Using SevenNet 0.13.0 at the SevenNet-l3i5 level, we calculated the maximum zone-centre phonon frequency without LO shift, elastic constant C44 and Debye temperature of 9 crystals of space group I4/m. The values are listed below.

| crystal | max. phonon at Γ, no LO shift (cm⁻¹) | C44 (GPa) | elastic Debye temperature (K) |
|---|---|---|---|
| Hf4CrN5 | 456.02 | 75 | 372.58 |
| Mg5TeS4 | 299.23 | 38 | 419.69 |
| CrNi4 | 271.65 | 117 | 465.17 |
| Zr5Se4 | 206.09 | 36 | 265.22 |
| Ta4VN5 | 592.15 | 53 | 353.70 |
| Zr4CrN5 | 493.27 | 81 | 535.83 |
| Ti4CrN5 | 549.27 | 91 | 704.39 |
| Ba2HfPbO6 | 712.47 | 7 | 259.20 |
| Mg4ZnO5 | 488.75 | 108 | 725.39 |

Of the crystals in the table, Ba2HfPbO6 has the highest maximum zone-centre phonon frequency without LO shift (712.47 cm⁻¹) and Zr5Se4 the lowest maximum zone-centre phonon frequency without LO shift (206.09 cm⁻¹). In this table there is no clear relation between the elastic constant C44 and the maximum zone-centre phonon frequency without LO shift. The maximum zone-centre phonon frequency without LO shift decreases steadily along the series Ti4CrN5 549.27 cm⁻¹, Zr4CrN5 493.27 cm⁻¹, Hf4CrN5 456.02 cm⁻¹, in which a single element is replaced by the next one down its group.